**Results for crystals that contain aluminium: longitudinal speed of sound, effective electron mass and Poisson's ratio**

The table below lists the longitudinal speed of sound, effective electron mass and Poisson's ratio of 12 crystals that contain aluminium, all of which were calculated with PBEsol in the unnamed plane-wave code.

| crystal | longitudinal speed of sound (km/s) | electron mass (mₑ) | Poisson's ratio |
|---|---|---|---|
| YAl4N5 (C2/m) | 8.842 | 0.5 | 0.22 |
| Sc2AlIn2N5 (Cm) | 7.627 | 0.6 | 0.25 |
| ScAl2InO6 (R3) | 7.887 | 0.4 | 0.27 |
| AlAgSiSe4 (I-4) | 3.715 | 0.2 | 0.27 |
| Zn3Al3SbAs2Se3 (Cm) | 4.797 | 0.1 | 0.28 |
| Al2CdTe4 (P-42m) | 3.308 | 0.3 | 0.29 |
| Al2In2SbP3 (Amm2) | 5.150 | 0.1 | 0.29 |
| Al2GaInO6 (R3) | 7.813 | 0.3 | 0.29 |
| AlGaS3 (R3c) | 6.588 | 0.2 | 0.30 |
| ZnAlNO (Pca2_1) | 7.663 | 0.3 | 0.31 |
| Al2Cu2S3O (Pm) | 5.822 | 0.3 | 0.33 |
| AlAgHg2S4 (I-42m) | 3.876 | 0.1 | 0.38 |

The longitudinal speed of sound ranges from 3.308 km/s for Al2CdTe4 up to 8.842 km/s for YAl4N5. The table suggests that a higher longitudinal speed of sound goes, more often than not, with a larger effective electron mass. The comparison between Al2In2SbP3 and Al2CdTe4 runs the other way. Although the longitudinal speed of sound of Al2In2SbP3 is higher, at 5.150 km/s against 3.308 km/s, its effective electron mass is smaller, at 0.1 mₑ against 0.3 mₑ. The effective electron mass of Sc2AlIn2N5 and of ZnAlNO differs clearly (0.6 mₑ and 0.3 mₑ) even though their longitudinal speed of sound is nearly identical (7.627 km/s and 7.663 km/s).